The table gives the maximum atomic spin moment, density, Young's modulus and bulk modulus of 7 crystals of space group P4/mmm, all of which I computed at the PBE level using the unnamed plane-wave code.

```
crystal     max. spin moment of an atom (μB)  density (g/cm³)  Young's modulus (GPa)  bulk modulus (GPa)
MnCdTe2                                 4.42            6.554                  60.53               49.18
FeNi4Ir2Ge                              2.88           12.503                 241.77              216.69
AlFeCo2                                 2.75            7.195                 254.39              185.86
ZnFe2Co                                 2.59            8.172                 182.04              166.90
Sr2ZrVO6                                0.75            5.265                 234.64              162.90
Al2CoCu                                 0.54            5.863                 183.80              142.05
Al2CoRh                                 0.33            7.108                 269.27              185.27
```

The density ranges from 5.265 g/cm³ for Sr2ZrVO6 to 12.503 g/cm³ for FeNi4Ir2Ge. I observe a tendency for the density to increase along with the bulk modulus, with some exceptions. Compare Sr2ZrVO6 and MnCdTe2. The bulk modulus of Sr2ZrVO6 is higher (162.90 GPa against 49.18 GPa), but its density is lower (5.265 g/cm³ against 6.554 g/cm³), contrary to the tendency. The 3 crystals that contain iron have a mean density of 9.290 g/cm³, against 6.197 g/cm³ for the rest.